This table reports calculated maximum zone-centre phonon frequency without LO shift and minimum optical phonon frequency for 13 crystals of space group R3m. The calculations used MACE-MPA-0+D3(BJ) in MACE. Mean atomic masses were determined from the formulas and are not computed results.

| crystal | max. phonon at Γ, no LO shift (cm⁻¹) | mean atomic mass (u) | min. optical phonon at Γ (cm⁻¹) |
|---|---|---|---|
| CuSiPS | 469 | 38.7 | 99.3 |
| Si4SnC5 | 853 | 29.1 | 91.3 |
| InS | 302 | 73.4 | 54.2 |
| CuSiBiS | 432 | 83.2 | 44.8 |
| Bi2Te2S | 215 | 141.0 | 44.1 |
| InSbTeSe2 | 196 | 104.4 | 42.9 |
| Zn4Se3S | 317 | 66.3 | 42.1 |
| KNbSe3 | 220 | 73.8 | 33.6 |
| Al6GaSb7 | 299 | 77.4 | 27.4 |
| AlGa2In2Sb5 | 292 | 100.5 | 26.8 |
| Zn2PbI6 | 152 | 122.2 | 15.5 |
| Cd2PbI6 | 143 | 132.6 | 14.4 |
| Hg2PbI6 | 133 | 152.2 | 11.1 |

The lowest minimum optical phonon frequency in the table is that of Hg2PbI6 (11.1 cm⁻¹), and the highest minimum optical phonon frequency is that of CuSiPS (99.3 cm⁻¹). Across the table, minimum optical phonon frequency and maximum zone-centre phonon frequency without LO shift tend to increase together: crystals with a higher minimum optical phonon frequency mostly have a higher maximum zone-centre phonon frequency without LO shift. The tendency does not hold for Bi2Te2S relative to Al6GaSb7: with 44.1 cm⁻¹ against 27.4 cm⁻¹, Bi2Te2S has the higher minimum optical phonon frequency, but its maximum zone-centre phonon frequency without LO shift of 215 cm⁻¹ is lower than that of Al6GaSb7, 299 cm⁻¹. Another exception is found in InSbTeSe2 relative to AlGa2In2Sb5: the minimum optical phonon frequency is higher for InSbTeSe2 (42.9 cm⁻¹ versus 26.8 cm⁻¹), whereas the maximum zone-centre phonon frequency without LO shift is lower for InSbTeSe2 (196 cm⁻¹ versus 292 cm⁻¹). For Zn2PbI6 15.5 cm⁻¹, Cd2PbI6 14.4 cm⁻¹, Hg2PbI6 11.1 cm⁻¹, which differ only in one element taken down a group, the minimum optical phonon frequency falls steadily. A mean minimum optical phonon frequency of 78.5 cm⁻¹ is found for the 3 crystals that contain silicon, against 31.2 cm⁻¹ for the rest. The calculations say nothing about whether all of these crystals can be made, and some of them exist only on paper.